Using VASP and LDA, I worked out the volume per atom and maximum atomic spin moment of 14 crystals that contain chromium. The results are gathered in the table.

```
crystal             volume per atom (Å³)  max. spin moment of an atom (μB)
CrCl2 (Pnn2)                      19.138                             3.370
La2ScCr (Pmm2)                    23.966                             2.866
CrFeNi4Pt2 (Pmmm)                 11.595                             2.841
CrAgTeSe (R3m)                    21.558                             2.822
LiCrS2 (P-3m1)                    14.627                             2.748
CrAgTeS (R3m)                     19.816                             2.700
TiCrIn2O6 (P-6m2)                 11.408                             2.659
ZrCrN2 (P4/mmm)                   10.290                             2.491
Cr2Se3 (R-3)                      17.420                             2.383
TiCrPb2O6 (P4/mmm)                11.327                             1.767
TiCrCN (P4/mmm)                    8.777                             1.326
Cr2As (P4/nmm)                    12.291                             0.868
CrWSiN (Pmm2)                     11.398                             0.000
ZrCr2MoN4 (P3m1)                   9.208                             0.000
```

I see a general tendency for the volume per atom to be larger when the maximum atomic spin moment is larger. It is a tendency, not a law. ZrCrN2 and Cr2As break the pattern. With 2.491 μB, ZrCrN2 has the larger maximum atomic spin moment (against 0.868 μB for Cr2As), while its volume per atom of 10.290 Å³ is smaller than the 12.291 Å³ of Cr2As. A second exception involves CrFeNi4Pt2 and CrAgTeS: CrFeNi4Pt2 has the larger maximum atomic spin moment (2.841 μB against 2.700 μB), yet its volume per atom of 11.595 Å³ is smaller than the 19.816 Å³ of CrAgTeS. If I separate the 4 crystals that contain nitrogen from the others, their mean maximum atomic spin moment comes to 0.954 μB, compared with 2.502 μB. The maximum atomic spin moment barely separates CrAgTeS (2.700 μB) from TiCrIn2O6 (2.659 μB). The volume per atom does, at 19.816 Å³ against 11.408 Å³.